### Films that contain lanthanum: mean nearest-neighbour distance and surface energy

The 12 films that contain lanthanum in the following table were each treated with MACE-MPA-0 in MACE, and the table shows the calculated mean nearest-neighbour distance and surface energy.

| crystal | crystal structure | film | mean nearest-neighbour distance (Å) | surface energy (J/m²) |
|---|---|---|---|---|
| LaMg(110) | CsCl type | 8.4 Å | 3.3973 | 0.68 |
| LaCuO2(11-20) | R-3m | 3.9 Å | 1.9112 | 0.68 |
| La2CuSi(110) | P4/mmm | 7.7 Å | 3.0834 | 0.70 |
| La2SeO2(11-20) | P-3m1 | 6.1 Å | 2.4692 | 0.83 |
| LaTiTaO6(11-20) | P312 | 10.5 Å | 1.9695 | 0.86 |
| LaZnPO(100) | P4/nmm | 10.0 Å | 2.3619 | 0.90 |
| LaScSi(100) | I4/mmm | 8.7 Å | 2.8726 | 0.98 |
| La2LuYO6(11-20) | P3m1 | 7.6 Å | 2.2271 | 1.00 |
| LaYO3(11-20) | P-3m1 | 7.5 Å | 2.2532 | 1.05 |
| LaZnNiSi(100) | Cmmm | 8.3 Å | 2.5522 | 1.11 |
| LaNi2Ge2(100) | I4/mmm | 8.3 Å | 2.4756 | 1.16 |
| LaZnPd2(10-10) | P6_3/mmc | 7.6 Å | 2.7015 | 1.23 |

For this set of crystals, the surface energy neither rises nor falls consistently with the mean nearest-neighbour distance. With a mean nearest-neighbour distance of 2.4692 Å, La2SeO2(11-20) is very close to LaNi2Ge2(100) (2.4756 Å), but the surface energy differs markedly between the two (0.83 J/m² against 1.16 J/m²). Averaged over the 3 crystals that contain zinc, the surface energy is 1.08 J/m². The remaining crystals average 0.88 J/m².